For 19 point defects in crystals that contain selenium, the change in volume per atom and distance to the site's neighbours were calculated with GFN1-xTB using tblite, and the results are given below.

| crystal | crystal structure | defect | change in volume (%) | mean distance to neighbours (Å) |
|---|---|---|---|---|
| BeSe | zinc blende | 12.5% I | 9.212 | 2.4699 |
| Ti3SeS2 | P-6m2 | Hf-doped, cell of 24 atoms | 3.712 | 2.6330 |
| W2Mo2Se7S | P3m1 | Bi-doped, cell of 36 atoms | 3.295 | 2.7326 |
| WSe2 | P6_3/mmc | I-doped, cell of 24 atoms | 2.631 | 2.8888 |
| WMoSe4 | Pmmn | 12.5% Bi | 1.950 | 3.0162 |
| TaWMo2Se8 | Pmm2 | I-doped, cell of 24 atoms | 1.698 | 2.8599 |
| TaMo3Se8 | P-6m2 | Br-doped, cell of 36 atoms | 1.079 | 2.9826 |
| ZrSe2 | Pca2_1 | Hf-doped, cell of 24 atoms | 0.617 | 2.7729 |
| W3MoSe4S4 | Cm | 12.5% Cl | 0.150 | 2.6259 |
| W3MoSe3S5 | Cm | 20% P | -0.686 | 2.4514 |
| WMoSe2S2 | R3m | Sb-doped, cell of 24 atoms | -1.544 | 2.7549 |
| Be4Te3Se | P-43m | As-doped, cell of 32 atoms | -1.679 | 2.2641 |
| MoSeS | P-6m2 | Sb-doped, cell of 24 atoms | -2.261 | 2.8123 |
| WSeS | C2/m | As-doped, cell of 24 atoms | -2.377 | 2.5164 |
| W2Mo2SeS7 | P3m1 | 14.3% P | -2.431 | 2.5473 |
| W3MoSe8 | Pmm2 | As-doped, cell of 24 atoms | -3.230 | 2.5346 |
| WMo3TeSe7 | Cm | As-doped, cell of 24 atoms | -3.330 | 2.6048 |
| W3MoSe6S2 | P3m1 | 16.7% As | -3.564 | 2.5269 |
| PbSe | I4/mmm | 25% Au, +1% biaxial strain in the (001) plane | -6.182 | 3.0057 |

BeSe with 12.5% I has the largest change in volume per atom, 9.212 %, while PbSe with 25% Au has the smallest, -6.182 %. Within this table, the distance to the site's neighbours does not follow the change in volume per atom in any clear way.